Change in volume per atom and distance to the site's neighbours of point defects in crystals that contain zinc

This table gives 7 point defects in crystals that contain zinc with their change in volume per atom and distance to the site's neighbours, calculated in SIESTA 5.4.2 with revPBE+D3(BJ).

| crystal | crystal structure | defect | change in volume (%) | mean distance to neighbours (Å) |
|---|---|---|---|---|
| Mg7ZnO8 | P2/m | 6.25% Cl | 6.956 | 2.366 |
| ZnSb2O4 | P4_2/mbc | Cd-doped, cell of 28 atoms | 3.595 | 2.278 |
| MgZn3O4 | P-4m2 | F-doped, cell of 32 atoms | 1.655 | 2.162 |
| ZnCdO2 | P3m1 | 25% Mg | 0.029 | 2.028 |
| ZnCdTe2 | R3m | 25% Al | -0.205 | 2.707 |
| MgZn4O5 | I-4m2 | 12.5% Al | -0.395 | 1.810 |
| ZnCdSe2 | P3m1 | As-doped, cell of 36 atoms | -0.411 | 2.443 |

Between distance to the site's neighbours and change in volume per atom the table shows no evident link. Of all entries, Mg7ZnO8 with 6.25% Cl has the largest change in volume per atom, 6.956 %, and As-doped ZnCdSe2 the smallest change in volume per atom, -0.411 %.